## Computed density and volume per atom across crystals of space group C2/m

The table below lists the density and volume per atom of 15 crystals of space group C2/m. I calculate all values with PBEsol in VASP 6.6.1.

| crystal | density (g/cm³) | volume per atom (Å³) |
|---|---|---|
| Al2FeB6 | 4.0 | 8.08 |
| CoNiO2 | 7.0 | 8.84 |
| CdN4 | 5.2 | 10.83 |
| NiCu5 | 9.3 | 11.14 |
| Cu4Ag | 9.6 | 12.48 |
| HfCoNiSi2 | 8.9 | 13.09 |
| NbMo3 | 10.0 | 15.80 |
| Ti4ZnAu | 7.8 | 16.08 |
| K2MoO4 | 3.1 | 17.99 |
| CdAuP3 | 6.8 | 19.78 |
| Ge5Se3S2 | 5.4 | 20.50 |
| GaInSbAs | 7.1 | 22.45 |
| KTlO | 6.2 | 22.99 |
| Hg2Pb3S5 | 8.4 | 23.51 |
| Pb4TeSe3 | 8.4 | 29.60 |

Al2FeB6 has the smallest volume per atom, 8.08 Å³, and Pb4TeSe3 the largest, 29.60 Å³. The density tells you little about the volume per atom here. The two show no clear link in this table.

Mean atomic mass divided by volume per atom gives the density. If the mass is in u and the volume in Å³, the factor 1.6605 turns it into g/cm³. Compare CoNiO2 and GaInSbAs. Their density is nearly equal, 7.0 g/cm³ against 7.1 g/cm³, yet the volume per atom is 8.84 Å³ for the one and 22.45 Å³ for the other.